Crystals that contain nickel: density of states near the Fermi level and maximum atomic spin moment

For 8 crystals that contain nickel we ran PBE calculations in FLEUR. The table shows the resulting density of states near the Fermi level and maximum atomic spin moment. The crystal structures had been relaxed with PBEsol before these calculations. We list the mean atomic mass for reference. It is obtained from the formula alone.

```
crystal                mean atomic mass (u)  DOS within 0.2 eV of the Fermi level (states/eV per atom)  max. spin moment of an atom (μB)
NiReGe (half-Heusler)                   106                                                        1.4                              0.94
CoNi2Cu2 (I4/mmm)                        61                                                        1.3                              1.68
Co4NiCu2Ir (P2/m)                        77                                                        1.2                              1.77
Fe2CoNi2 (R-3m)                          58                                                        1.2                              2.40
FeNi2O3 (P-3m1)                          37                                                        0.8                              3.63
NiCu (P4/mmm)                            61                                                        0.9                              0.60
CoNi2Cu2 (R3m)                           61                                                        0.9                              1.65
MnFeCo2Ni4 (C2/m)                        58                                                        1.0                              2.80
```

The largest maximum atomic spin moment in the table belongs to FeNi2O3 (3.63 μB). The smallest maximum atomic spin moment belongs to NiCu (0.60 μB). Crystals with a higher mean atomic mass tend to have a smaller maximum atomic spin moment, though not in every case. An example that breaks the pattern: Co4NiCu2Ir (mean atomic mass 77 u, maximum atomic spin moment 1.77 μB) and NiCu (mean atomic mass 61 u, maximum atomic spin moment 0.60 μB). Although the mean atomic mass of Co4NiCu2Ir is higher, its maximum atomic spin moment is larger. The mean maximum atomic spin moment is 2.94 μB for the 3 crystals that contain iron and 1.33 μB for all others.